**Crystals with the rock-salt structure: density and lattice parameter a**

Here we have 9 crystals with the rock-salt structure, and the table gives their density and lattice parameter a as we calculate them with rev-vdW-DF2 in CP2K 2026.2. Unlike the other columns, the mean atomic mass follows from the formula rather than from the calculations.

| crystal | density (g/cm³) | a (Å) | mean atomic mass (u) |
|---|---|---|---|
| PbTe | 7.728 | 6.602 | 167.4 |
| LuBi | 10.634 | 6.213 | 192.0 |
| YSb | 5.875 | 6.199 | 105.3 |
| SnS | 4.910 | 5.886 | 75.4 |
| ScSb | 5.439 | 5.883 | 83.4 |
| YP | 4.403 | 5.655 | 59.9 |
| ScP | 3.395 | 5.296 | 38.0 |
| LuN | 11.913 | 4.723 | 94.5 |
| InN | 8.144 | 4.719 | 64.4 |

The table shows a clear tendency. Crystals whose mean atomic mass is higher mostly have a density that is higher too. PbTe breaks this: its mean atomic mass is 167.4 u against 94.5 u for LuN, so it has the higher mean atomic mass, yet its density of 7.728 g/cm³ is lower than the 11.913 g/cm³ of LuN. PbTe loses on density to LuN despite its heavier atoms, because they are spread out more (35.97 Å³ per atom against 13.17 Å³). Density is mean atomic mass divided by volume per atom, and here the volume wins. If we scan the density column, LuN comes out on top and ScP ends up at the bottom.